Point defects in crystals that contain nickel: defect formation energy and density of states near the Fermi level

The table below lists the defect formation energy and density of states near the Fermi level of 11 point defects in crystals that contain nickel. All values were calculated with PBEsol in VASP.

| crystal | crystal structure | defect | defect formation energy (eV) | DOS within 0.4 eV of the Fermi level (states/eV per atom) |
|---|---|---|---|---|
| NiMoP2 | P6_3/mmc | Mo-on-P antisite, cell of 32 atoms | 4.087 | 0.4 |
| CoNiIrSi6 | Imm2 | Si vacancy (next to 1 Co, 1 Ir, 2 Ni and 6 Si), cell of 35 atoms | 2.256 | 0.3 |
| NiAsP | Pca2_1 | P vacancy, cell of 23 atoms | 2.157 | 0.3 |
| MnFeNiPt | P4mm | Mn vacancy, cell of 31 atoms | 1.351 | 0.9 |
| Al7Ni | C2/m | Al-on-Ni antisite, cell of 32 atoms | 0.988 | 0.4 |
| NiCuSi | half-Heusler | Cu-on-Ni antisite, cell of 24 atoms | 0.669 | 0.4 |
| CoNi2Si6 | Immm | Ni interstitial, cell of 37 atoms | 0.597 | 0.2 |
| NiPd | C2/m | Pd-on-Ni antisite (next to 7 Ni and 5 Pd), cell of 24 atoms | -0.001 | 1.4 |
| Al5Ni3 | P4/mmm | Ni vacancy (site 3 of 3), cell of 31 atoms | -0.124 | 0.3 |
| Fe7Ni | Cmmm | Fe-on-Ni antisite, cell of 32 atoms | -0.242 | 1.0 |
| Ni3IrSi4 | Pm | Ir-on-Ni antisite (site 2 of 3), cell of 32 atoms | -0.286 | 0.3 |

In these data the defect formation energy does not follow the density of states near the Fermi level in any evident way. All defects considered here are neutral. Their energies refer to atoms exchanged with the pure elements.